Listed below are 14 oxygen interstitials together with their defect formation energy and gap between filled and empty levels, as calculated with PBEsol using Quantum ESPRESSO.

```
crystal	crystal structure	defect	defect formation energy (eV)	gap between filled and empty levels (eV)
Al2GaAsP2	Imm2	O interstitial, cell of 31 atoms	-2.0	1.441
Ta2O5	C2/c	O interstitial, cell of 29 atoms	5.6	2.870
S	P3_121	O interstitial, cell of 25 atoms	-1.1	1.884
Al2GaInO6	R3	O interstitial, cell of 41 atoms	2.5	2.856
Ca6HfO8	Fm-3m	O interstitial, cell of 31 atoms	0.9	3.550
MnP2O6	P-31m	O interstitial, cell of 28 atoms	2.9	2.049
Al2Ga3As4P	R3m	O interstitial, cell of 31 atoms	-2.2	0.973
TiO2	P6_222	O interstitial, cell of 28 atoms	1.0	2.510
ZrSiC2	R3m	O interstitial, cell of 29 atoms	-2.6	0.929
BaSe	rock salt	O interstitial, cell of 33 atoms	-1.0	1.885
GaAs	wurtzite	O interstitial, cell of 37 atoms	-0.9	0.484
Si14GeC	P-4m2	O interstitial, cell of 33 atoms	-2.9	0.195
GaAlP2	R3m	O interstitial, +4.5% biaxial strain in the (0001) plane, cell of 29 atoms	-2.4	0.826
AlBN2	P3m1	O interstitial, −1.6% biaxial strain in the (0001) plane, cell of 37 atoms	-0.1	3.959
```

Of all entries, the O interstitial in Ta2O5 shows the highest defect formation energy and the O interstitial in Si14GeC the lowest, with values of 5.6 eV and -2.9 eV. A crystal with a higher defect formation energy usually also has a larger gap between filled and empty levels, with some exceptions. The trend does not hold for the O interstitial in MnP2O6 and the O interstitial in AlBN2. Although the defect formation energy of the O interstitial in MnP2O6 is higher, at 2.9 eV compared with -0.1 eV, its gap between filled and empty levels is smaller: 2.049 eV against 3.959 eV. The trend also fails for the O interstitial in GaAs relative to the O interstitial in Al2GaAsP2. Although the defect formation energy of the O interstitial in GaAs, at -0.9 eV, is higher than the -2.0 eV of the O interstitial in Al2GaAsP2, the gap between filled and empty levels of the O interstitial in GaAs is smaller, with 0.484 eV compared with 1.441 eV. A mean defect formation energy of 2.6 eV is found for the 5 crystals that contain oxygen, compared with -1.7 eV for the rest.

The defects are neutral, and their energies refer to atoms exchanged with the pure elements.